Using UPET 0.3.1 at the PET-MAD-S 1.6 level, we calculated the Young's modulus and elastic constant C33 of 17 crystals of space group P3m1. The table summarizes the results.

| crystal | Young's modulus (GPa) | C33 (GPa) |
|---|---|---|
| Mg3ZnHg2Te6 | 31.64 | 68.4 |
| Cd6TeSe3S2 | 42.07 | 78.2 |
| Mg2Hg4Te3S3 | 38.06 | 81.4 |
| Hg6TeSe2S3 | 37.30 | 81.8 |
| Zn2HgTe2Se | 52.53 | 89.6 |
| MgZn6HgS8 | 72.25 | 132.4 |
| Cu3SeS2 | 56.59 | 133.0 |
| AlGa3Sb2P2 | 92.21 | 140.1 |
| LuZnAgP2 | 55.31 | 151.7 |
| Al3SbPN | 71.61 | 188.7 |
| InAuPd2Sn | 79.12 | 193.4 |
| HfNbSi | 123.26 | 221.2 |
| Al2GaP2N | 144.71 | 241.5 |
| HfTiPC | 220.29 | 288.1 |
| Si5Ge2SnC4 | 197.63 | 314.8 |
| NbVCN | 424.69 | 624.8 |
| Nb2VCN2 | 467.52 | 720.0 |

Crystals with a higher elastic constant C33 tend to have a higher Young's modulus as well. Compared with MgZn6HgS8, LuZnAgP2 has a higher elastic constant C33, 151.7 GPa against 132.4 GPa, and nevertheless a lower Young's modulus, 55.31 GPa against 72.25 GPa. Among these crystals, the Young's modulus of Nb2VCN2 is highest, at 467.52 GPa. That of Mg3ZnHg2Te6 is lowest, at 31.64 GPa.